Exercise: comparing density of states near the Fermi level and Fermi velocity across crystals of two elements

Here we look at 14 crystals of two elements. Their density of states near the Fermi level and Fermi velocity were calculated with MGGAC, using VASP 6.6.1, and are collected in the table. These calculations start from structures that had already been relaxed with r2SCAN. Keep in mind that the mean atomic mass needs no calculation of this kind, since the formula alone fixes it.

```
crystal,structure,mean atomic mass (u),DOS within 0.2 eV of the Fermi level (states/eV per atom),mean Fermi velocity (×10⁵ m/s)
Al2Co,antifluorite,38,0.628,5.69
CoSi2,fluorite,38,0.322,7.79
NbSi2,I4/mmm,50,0.279,7.52
NbN,Cm,53,0.301,2.80
MoN,NiAs type,55,0.461,7.02
CoGe2,fluorite,68,0.452,6.27
NiRu,P4/nmm,80,1.289,3.63
TaC,WC type,96,0.793,3.72
TaC,rock salt,96,0.292,10.29
CuAg3,I4/mmm,97,0.271,12.88
PdRu,P4/nmm,104,1.018,4.72
VPt,Pmma,123,1.017,3.23
IrRu,P4/nmm,147,0.864,6.63
CuPt3,I4/mmm,162,1.166,2.78
```

On the whole, the density of states near the Fermi level decreases as the Fermi velocity increases. Check IrRu and NbN for yourself. IrRu has the higher Fermi velocity (6.63 ×10⁵ m/s, against 2.80 ×10⁵ m/s for NbN), yet its density of states near the Fermi level (0.864 states/eV per atom) is higher than that of NbN (0.301 states/eV per atom).